## A table of formation energy, density and mean nearest-neighbour distance for crystals that contain gallium

Here we compare 7 crystals that contain gallium by their formation energy, density and mean nearest-neighbour distance. Every value comes from a MACE-MPA-0 calculation in MACE 0.3.16.

```
crystal            formation energy (eV/atom)  density (g/cm³)  mean nearest-neighbour distance (Å)
GaCuTe2 (R-3m)                        -0.1259             6.96                               2.8141
ScGaIn2N4 (P3m1)                      -0.4834             5.70                               2.0715
GaIn4Sb5 (R3m)                        -0.1175             5.42                               2.8090
Ga7BAs8 (Pm)                          -0.2447             5.08                               2.3784
ZnGa2Se4 (I-4)                        -0.6605             4.87                               2.4645
AlGa3As2P2 (Amm2)                     -0.4292             4.20                               2.4116
GaPO4 (P3_121)                        -2.3004             3.31                               1.5956
```

Crystals with a larger mean nearest-neighbour distance mostly have a higher formation energy as well. The trend does not hold for ZnGa2Se4 and Ga7BAs8. The mean nearest-neighbour distance of ZnGa2Se4 (2.4645 Å) exceeds that of Ga7BAs8 (2.3784 Å), while the formation energy of ZnGa2Se4 (-0.6605 eV/atom) is lower than the -0.2447 eV/atom of Ga7BAs8. GaIn4Sb5 has the highest formation energy in the table, -0.1175 eV/atom, while GaPO4 has the lowest, -2.3004 eV/atom.